All values below come from PBE calculations in Quantum ESPRESSO 7.5 and give the shear modulus and lattice parameter a of 13 crystals of space group P3m1.

| crystal | shear modulus (GPa) | a (Å) |
|---|---|---|
| CaCdH2Cl2O2 | 12 | 3.80 |
| LaBiS3 | 14 | 4.59 |
| ScAlP2 | 18 | 4.03 |
| Mg3Zn2CdSe6 | 18 | 4.20 |
| MgZn2CdO4 | 34 | 3.36 |
| GaIn2P3 | 35 | 4.11 |
| LuYO3 | 40 | 3.60 |
| Ga3As2P | 44 | 4.01 |
| ScGaN2 | 59 | 3.39 |
| MgGeN2 | 70 | 3.24 |
| YAlInN3 | 81 | 3.26 |
| AlB2AsP2 | 86 | 3.48 |
| ScAlInN3 | 115 | 3.15 |

As a rule, where the shear modulus is higher, the lattice parameter a is smaller. Not every pair follows the rule. The shear modulus of GaIn2P3 is higher than that of CaCdH2Cl2O2, 35 GPa against 12 GPa, yet its lattice parameter a, 4.11 Å, is larger than that of CaCdH2Cl2O2, 3.80 Å. The shear modulus is highest for ScAlInN3, at 115 GPa, and lowest for CaCdH2Cl2O2, at 12 GPa.